I calculated the density of states near the Fermi level, mean nearest-neighbour distance and density of 11 crystals that contain molybdenum with HISS+SOC. The program used was the unnamed code. The results are collected in the table. The mean atomic mass depends only on the chemical formula. It is therefore not a calculated property.

| crystal | structure | DOS within 0.2 eV of the Fermi level (states/eV per atom) | mean nearest-neighbour distance (Å) | density (g/cm³) | mean atomic mass (u) |
|---|---|---|---|---|---|
| V3MoN4 | P-6m2 | 0.174 | 2.054 | 7.38 | 38.1 |
| Ti3MoN4 | P-6m2 | 0.268 | 2.115 | 6.47 | 36.9 |
| W3MoN4 | P-6m2 | 0.384 | 2.158 | 14.73 | 87.9 |
| TaMoN | P4/nmm | 0.202 | 2.181 | 13.33 | 97.0 |
| Ta3MoN4 | P-6m2 | 0.267 | 2.194 | 13.90 | 86.9 |
| TaAlMoC | P6_3mc | 0.314 | 2.272 | 9.72 | 79.0 |
| RhIrMo6 | Pm-3 | 0.674 | 2.520 | 12.14 | 108.9 |
| V3Mo | P4/mmm | 0.875 | 2.601 | 7.63 | 62.2 |
| VMo7 | P4/mmm | 0.478 | 2.689 | 9.98 | 90.3 |
| TiMo7 | P4/mmm | 0.356 | 2.705 | 9.75 | 89.9 |
| TaMo7 | P4/mmm | 0.427 | 2.720 | 11.33 | 106.6 |

The table spans values of the mean nearest-neighbour distance from 2.054 Å to 2.720 Å. The top value is found for TaMo7. The bottom value is found for V3MoN4. The columns for mean nearest-neighbour distance and density of states near the Fermi level show a trend. The density of states near the Fermi level mostly increases as the mean nearest-neighbour distance increases. Comparing TiMo7 and RhIrMo6 shows an exception. The mean nearest-neighbour distance is larger for TiMo7 (2.705 Å) than for RhIrMo6 (2.520 Å). The density of states near the Fermi level, however, is lower for TiMo7 (0.356 states/eV per atom) than for RhIrMo6 (0.674 states/eV per atom).